The following table gives calculated mean nearest-neighbour distance and formation energy for 9 crystals that contain mercury. The calculations used PBE and were carried out in VASP. Do not count the mean atomic mass among the computed results. It is fixed by the formula.

```
crystal	structure	mean atomic mass (u)	mean nearest-neighbour distance (Å)	formation energy (eV/atom)
Mg3HgO4	Cmmm	42.19	2.16	-1.96
K2Hg3Ge2S8	C2	72.11	2.41	-0.53
LaHg	CsCl type	169.75	3.39	-0.51
K4HgP2	R-3m	59.85	2.94	-0.38
Cd2Hg2Te3Se	Pmm2	135.97	2.79	-0.32
HgPbTe2	P-4m2	165.75	2.97	-0.16
In2Hg3Pt3	Pm	177.08	2.79	-0.10
HgPdPb4	I422	189.30	3.08	-0.07
Hg3Bi2	Pn-3m	203.95	3.08	0.22
```

- The largest mean nearest-neighbour distance in the table belongs to LaHg, and the smallest mean nearest-neighbour distance belongs to Mg3HgO4.
- In most rows, a higher mean atomic mass is paired with a larger mean nearest-neighbour distance. Treat this as a tendency, not a rule.
- When In2Hg3Pt3 and HgPbTe2 are compared, the tendency is reversed: In2Hg3Pt3 has the higher mean atomic mass, 177.08 u against 165.75 u, yet its mean nearest-neighbour distance is smaller, 2.79 Å against 2.97 Å.